Using SIESTA 5.4.2 and LDA, the shear modulus, volume per atom, bulk modulus and Debye temperature were calculated for 20 crystals of space group F-43m. The results are tabulated below. Not every crystal considered here is necessarily one that can be made, and calculations of this kind do not settle the question. Some exist only on paper.

| crystal | shear modulus (GPa) | volume per atom (Å³) | bulk modulus (GPa) | elastic Debye temperature (K) |
|---|---|---|---|---|
| Mg4SiSnO8 | 82.8 | 10.2 | 165 | 670 |
| ZnAl4CdO8 | 81.8 | 9.8 | 199 | 629 |
| Mg4HfSiO8 | 77.8 | 10.2 | 167 | 604 |
| BaSnSO6 | 97.6 | 12.2 | 152 | 588 |
| BaSrScTaO6 | 112.2 | 13.1 | 179 | 563 |
| MgGa4CdO8 | 66.6 | 10.8 | 183 | 505 |
| LiCoIrSi | 121.1 | 10.8 | 224 | 497 |
| ZnGa4CdO8 | 68.7 | 10.7 | 192 | 494 |
| TiSiO4 | 26.1 | 20.2 | 122 | 456 |
| Li2CuGe | 51.6 | 12.4 | 74 | 456 |
| TiMnIrGe | 112.2 | 12.9 | 261 | 437 |
| Li2AlPd | 34.5 | 13.4 | 78 | 385 |
| Li2CuSb | 44.1 | 14.9 | 67 | 378 |
| ZnCdRh4O8 | 47.0 | 11.2 | 216 | 375 |
| Li2CuSn | 41.7 | 14.5 | 69 | 369 |
| Li2AlPt | 43.4 | 13.1 | 99 | 340 |
| LiMgPtSn | 48.1 | 16.2 | 104 | 307 |
| Li2CuPb | 33.1 | 15.6 | 60 | 277 |
| SiSn6O8 | 20.9 | 17.6 | 50 | 250 |
| LiAlPtSn | 20.6 | 15.8 | 114 | 202 |

There is a general tendency for the volume per atom to decrease as the Debye temperature increases, with some departures from it. TiSiO4 and Li2AlPt run counter to this tendency. TiSiO4 has the higher Debye temperature of the two, 456 K against 340 K, but a larger volume per atom, 20.2 Å³ against 13.1 Å³. Likewise, BaSrScTaO6 has a higher Debye temperature than ZnCdRh4O8 (563 K and 375 K, respectively), but a larger volume per atom (13.1 Å³ and 11.2 Å³). For the 4 entries that contain cadmium, the volume per atom averages 10.6 Å³. The corresponding mean for the other entries is 13.9 Å³. Of all entries, TiSiO4 shows the largest volume per atom (20.2 Å³). At the other end stands ZnAl4CdO8, with 9.8 Å³.